Calculated electron affinity, minimum direct gap and ionisation energy of sheets that contain sulfur

We used Quantum ESPRESSO 7.5 with optB88-vdW to calculate the electron affinity, minimum direct gap and ionisation energy of 6 sheets that contain sulfur. The table shows the values. Structural relaxation had been done with PBE+D3(BJ) before these calculations.

| crystal | form | electron affinity (eV) | minimum direct gap (eV) | ionisation energy (eV) |
|---|---|---|---|---|
| WS2 | parallel, S over S | 4.1 | 1.91 | 5.77 |
| HfS2 | 4 layers | 5.4 | 1.90 | 6.55 |
| WMoSe2S2 | single layer | 4.0 | 1.72 | 5.72 |
| MoS2 | 4 layers | 4.6 | 1.72 | 5.52 |
| SnS2 | turned 180°, S over a deeper S | 5.6 | 1.59 | 6.92 |
| Sb2S3 | single layer | 5.3 | 1.08 | 6.08 |

Where the electron affinity is larger, the ionisation energy is usually higher too. For MoS2 and WS2 the order is not as expected. MoS2 has a larger electron affinity (4.6 eV against 4.1 eV) and a lower ionisation energy (5.52 eV against 5.77 eV).